Fermi velocity and density of states near the Fermi level calculated for crystals of two elements

I calculated the Fermi velocity and density of states near the Fermi level of 9 crystals of two elements with r2SCAN, using Quantum ESPRESSO, and collected the results in the following table. For the geometry, structures that had previously been relaxed with PBEsol were used. The mean atomic mass followed from the formula and was therefore not one of the calculated results.

| crystal | mean Fermi velocity (×10⁵ m/s) | mean atomic mass (u) | DOS within 0.2 eV of the Fermi level (states/eV per atom) |
|---|---|---|---|
| MgHg (CsCl type) | 14.831 | 112.4 | 0.323 |
| FeSi (NiAs type) | 3.857 | 42.0 | 0.871 |
| CoN (zinc blende) | 5.254 | 36.5 | 0.686 |
| CoSi (zinc blende) | 6.315 | 43.5 | 0.448 |
| CoRu (CsCl type) | 4.770 | 80.0 | 0.700 |
| LiPd (CsCl type) | 8.609 | 56.7 | 0.287 |
| ZrN (rock salt) | 10.618 | 52.6 | 0.317 |
| CrP (P6_3/mmc) | 5.827 | 41.5 | 0.391 |
| WN (C2/m) | 5.766 | 98.9 | 0.199 |

Crystals with a higher density of states near the Fermi level tended to have a lower Fermi velocity. This did not hold for MgHg and WN. The density of states near the Fermi level of MgHg was higher, 0.323 states/eV per atom against 0.199 states/eV per atom, yet its Fermi velocity was higher, 14.831 ×10⁵ m/s against 5.766 ×10⁵ m/s. FeSi had the highest density of states near the Fermi level of all the crystals, 0.871 states/eV per atom, whereas the density of states near the Fermi level of WN was the lowest, 0.199 states/eV per atom. Splitting the table into the 3 crystals that contain cobalt and the rest gave a mean density of states near the Fermi level of 0.611 states/eV per atom for the first group and 0.398 states/eV per atom for the second.